Shear modulus and Poisson's ratio of crystals of space group P2/m: calculated values

For 10 crystals of space group P2/m I computed the shear modulus and Poisson's ratio with PBE+D3(BJ) in GPAW. The table gives the results.

| crystal | shear modulus (GPa) | Poisson's ratio |
|---|---|---|
| ZrHfSe4 | 27.0 | 0.2055 |
| PtSnS4 | 30.6 | 0.2272 |
| TiPtS4 | 29.8 | 0.2358 |
| ZrPtS4 | 25.9 | 0.2457 |
| HfPtS4 | 25.4 | 0.2475 |
| GeSnSe2S2 | 23.0 | 0.2515 |
| ZrSnS4 | 22.2 | 0.2524 |
| CdPbI4 | 7.5 | 0.2901 |
| ScAgI4 | 8.0 | 0.2970 |
| ScAgBr4 | 6.9 | 0.3190 |

PtSnS4 has the highest shear modulus in the table (30.6 GPa), and ScAgBr4 has the lowest shear modulus (6.9 GPa). As a tendency, the crystals whose Poisson's ratio is higher have a lower shear modulus. One exception is PtSnS4: its Poisson's ratio is higher than that of ZrHfSe4 (0.2272 against 0.2055), yet its shear modulus is higher (30.6 GPa against 27.0 GPa).